**Band gap, density and volume per atom for a set of crystals that contain oxygen**

We calculated the band gap, density and volume per atom of 11 crystals that contain oxygen with MS-PBEl. The calculations used VASP. The table gives the results. The column for mean atomic mass is derived from the formula rather than calculated.

| crystal | structure | mean atomic mass (u) | band gap (eV) | density (g/cm³) | volume per atom (Å³) |
|---|---|---|---|---|---|
| SiO2 | Pa-3 | 20.0 | 4.8 | 4.47 | 7.4 |
| ZrO2 | P4_2/nmc | 41.1 | 4.5 | 5.91 | 11.5 |
| ZrSnO4 | I4_1/a | 45.7 | 3.4 | 6.49 | 11.7 |
| ScTaO4 | Cmmm | 48.3 | 2.8 | 6.60 | 12.2 |
| AlGa2Cu3O6 | C2/m | 37.8 | 1.3 | 5.78 | 10.8 |
| SnO2 | Pa-3 | 50.2 | 1.0 | 7.36 | 11.3 |
| AlGa2Ag3O6 | C2/m | 48.8 | 1.0 | 6.81 | 11.9 |
| WO3 | P4/nmm | 58.0 | 0.7 | 6.74 | 14.3 |
| NbO2 | Pa-3 | 41.6 | 0.0 | 6.37 | 10.9 |
| BaSc2SnO6 | P4/mmm | 44.2 | 0.0 | 5.19 | 14.1 |
| MoO2 | P4_2/mnm | 42.6 | 0.0 | 6.10 | 11.6 |

Mean atomic mass and density mostly rise together. A higher mean atomic mass usually comes with a higher density. An exception is BaSc2SnO6. Its mean atomic mass of 44.2 u is higher than the 41.1 u of ZrO2. Its density of 5.19 g/cm³ is lower than the 5.91 g/cm³ of ZrO2. Although the atoms of BaSc2SnO6 are heavier on average, BaSc2SnO6 has the lower density. Its atoms occupy more space, 14.1 Å³ against 11.5 Å³ for ZrO2. This fully explains the difference.